Distance to the site's neighbours and change in volume per atom of point defects in crystals that contain nitrogen: calculated values

Below are calculated values of distance to the site's neighbours and change in volume per atom for 11 point defects in crystals that contain nitrogen. All calculations used rev-vdW-DF2 in CP2K.

```
crystal    crystal structure                                         defect  mean distance to neighbours (Å)  change in volume (%)
In3P2N                  P3m1                     Si-doped, cell of 24 atoms                             2.59                   4.1
ZrTi3NbN5               I4mm                                          10% S                             2.55                  11.2
Ta2NbN3                  P-6                                         25% Bi                             2.43                   5.9
HfTi3N2                 Amm2                                       8.33% Sn                             2.41                   2.8
Lu3Sc2N5                R-3m                                          20% O                             2.38                  -0.5
Ta3NbN4                 Cmm2                                          25% S                             2.36                  11.0
HfN                rock salt                                       6.25% Cd                             2.34                   1.3
YSc2AlN4                C2/m  25% Zr, +1% biaxial strain in the (100) plane                             2.28                   0.3
Sc2GaN3                P-3m1                     Zr-doped, cell of 24 atoms                             2.23                   0.8
TaNb3N4                P-6m2                      W-doped, cell of 32 atoms                             2.19                  -0.4
Al2PN                    R3m                      C-doped, cell of 28 atoms                             2.02                  -0.2
```

The distance to the site's neighbours is largest for Si-doped In3P2N, at 2.59 Å, and smallest for C-doped Al2PN, at 2.02 Å. As a rule, the distance to the site's neighbours is larger for the crystals whose change in volume per atom is larger. The tendency does not hold for Zr-doped Sc2GaN3 and Lu3Sc2N5 with 20% O. Although Zr-doped Sc2GaN3 has the larger change in volume per atom, 0.8 % against -0.5 %, its distance to the site's neighbours of 2.23 Å is smaller than the 2.38 Å of Lu3Sc2N5 with 20% O.